## Calculated mean nearest-neighbour distance and surface energy across films that contain arsenic

Here we compare 14 films that contain arsenic by their mean nearest-neighbour distance and surface energy. Every value comes from a PBEsol calculation in the unnamed plane-wave code.

\begin{tabular}{lrrrr}
\hline
crystal & crystal structure & film & mean nearest-neighbour distance (Å) & surface energy (J/m²) \\
\hline
CuGe2As3(010) & Cc & 11.9 Å & 2.3513 & 0.73 \\
GaAs(11-20) & wurtzite & 8.0 Å & 2.4214 & 0.60 \\
FeAsSe(010) & P2\_1/c & 5.8 Å & 2.2685 & 1.29 \\
Ga2AgAsSe2(100) & I-4m2 & 4.0 Å & 2.3763 & 0.40 \\
Mo5As4(110) & I4/m & 20.3 Å & 2.5093 & 1.18 \\
AuSnAs(100) & C2 & 16.7 Å & 2.5417 & 0.44 \\
RuAs2(010) & Pnnm & 6.2 Å & 2.3776 & 1.52 \\
Zn6As3BrCl2(10-10) & P31m & 18.5 Å & 2.3645 & 0.11 \\
Ni2AsP(010) & C2/m & 3.5 Å & 2.1901 & 0.79 \\
GaAlAs2(11-20) & P3m1 & 4.0 Å & 2.3952 & 0.60 \\
In2AsN(11-20) & P3m1 & 5.8 Å & 2.2393 & 0.48 \\
AlGa4InAs2P4(010) & Cm & 5.9 Å & 2.3798 & 0.86 \\
CuAsS(100) & Pnma & 16.9 Å & 2.2443 & 0.49 \\
Ta2Mo2AsP3(010) & Cm & 5.0 Å & 2.4205 & 2.74 \\
\hline
\end{tabular}

The largest mean nearest-neighbour distance belongs to AuSnAs(100) (2.5417 Å) and the smallest to Ni2AsP(010) (2.1901 Å). The surface energies scatter without a clear trend when we order the crystals by mean nearest-neighbour distance. Ga2AgAsSe2(100) and RuAs2(010) have nearly the same mean nearest-neighbour distance, 2.3763 Å and 2.3776 Å, but clearly different surface energies, 0.40 J/m² and 1.52 J/m².